This file holds formation energy and lattice parameter a for 8 crystals of space group Pmm2 that contain silicon. The values come from revPBE calculations run in SIESTA. The mean atomic mass is given by the formula of each crystal. It is not a result of the calculations.

| crystal | formation energy (eV/atom) | a (Å) | mean atomic mass (u) |
|---|---|---|---|
| Zr3HfTi4Si8 | -0.50 | 3.80 | 54.27 |
| Zr3Ti4NbSi8 | -0.48 | 3.76 | 48.92 |
| Zr3Ti4TaSi8 | -0.47 | 3.76 | 54.42 |
| Zr3Ti4VSi8 | -0.46 | 3.75 | 46.30 |
| Zr3Ti4MoSi8 | -0.44 | 3.75 | 49.11 |
| Ti2W2Si3Ge | -0.22 | 3.09 | 77.54 |
| TaWSiN | -0.19 | 2.83 | 101.72 |
| WMoSiN | -0.10 | 2.83 | 80.47 |

Among these crystals, the formation energy of WMoSiN is highest, at -0.10 eV/atom. The formation energy of Zr3HfTi4Si8 is lowest, at -0.50 eV/atom. The table shows a trend. Where the lattice parameter a is larger, the formation energy is mostly lower.

Series with one element going down a group: Zr3Ti4VSi8 -0.46 eV/atom, Zr3Ti4NbSi8 -0.48 eV/atom, Zr3Ti4TaSi8 -0.47 eV/atom. The formation energy neither rises nor falls all the way. For the 5 crystals that contain zirconium, the formation energy averages -0.47 eV/atom. For the remaining crystals it averages -0.17 eV/atom. Whether a crystal can be made is not shown by these calculations. Some entries are known only in theory.